The table lists the density of states near the Fermi level, formation energy and density of 9 crystals of space group C2, calculated with PBEsol in the unnamed plane-wave code.

<table>
<tr><th>crystal</th><th>DOS within 0.2 eV of the Fermi level (states/eV per atom)</th><th>formation energy (eV/atom)</th><th>density (g/cm³)</th></tr>
<tr><td>CoPd5C2</td><td>0.5</td><td>0.16</td><td>10.5</td></tr>
<tr><td>TiNiSi2Ge2</td><td>0.5</td><td>−0.19</td><td>6.0</td></tr>
<tr><td>ZrPtSi2Ge2</td><td>0.5</td><td>−0.29</td><td>8.4</td></tr>
<tr><td>ZrNiSi2Ge2</td><td>0.5</td><td>−0.19</td><td>6.3</td></tr>
<tr><td>HfNiSi2Ge2</td><td>0.5</td><td>−0.15</td><td>8.0</td></tr>
<tr><td>Pd5PtC2</td><td>0.5</td><td>0.15</td><td>12.1</td></tr>
<tr><td>ZrTiSi2Ge2</td><td>0.3</td><td>−0.58</td><td>6.0</td></tr>
<tr><td>Cu4PdSn</td><td>0.3</td><td>−0.10</td><td>9.9</td></tr>
<tr><td>Cu4AgSn</td><td>0.3</td><td>0.04</td><td>9.6</td></tr>
</table>

The density and the formation energy tend to rise together: a higher density usually comes with a higher formation energy. Compare ZrPtSi2Ge2 with TiNiSi2Ge2: the density is 8.4 g/cm³ for ZrPtSi2Ge2 and 6.0 g/cm³ for TiNiSi2Ge2, while the formation energy is −0.29 eV/atom and −0.19 eV/atom. So the crystal with the higher density here has the lower formation energy. The mean formation energy is −0.28 eV/atom among the 5 crystals that contain germanium, compared with 0.06 eV/atom among the others.